Calculated transverse speed of sound and Young's modulus of 11 crystals of two elements are given below. Method: PBEsol. Program: unnamed code.

```
crystal     structure  transverse speed of sound (km/s)  Young's modulus (GPa)
RuP2             Pnnm                               4.8                 358.10
Co2Mo     cubic Laves                               3.7                 354.74
WO3         ReO3 type                               4.3                 335.79
AlFe        CsCl type                               4.3                 274.21
NbMo           P2_1/m                               2.9                 221.33
TiAl3      Cu3Au type                               4.6                 183.48
CuAg          WC type                               2.1                 114.63
PdSb        NiAs type                               1.9                  95.51
ZrSe2          P2_1/c                               2.2                  70.93
Ge3Sn            Fmm2                               2.3                  69.12
In2Au    antifluorite                               1.5                  60.19
```

In most cases, the higher the transverse speed of sound, the higher the Young's modulus. One exception: TiAl3, with transverse speed of sound 4.6 km/s, has a Young's modulus of 183.48 GPa, while Co2Mo, with transverse speed of sound 3.7 km/s, has 354.74 GPa. So TiAl3 has the higher transverse speed of sound but its Young's modulus is lower.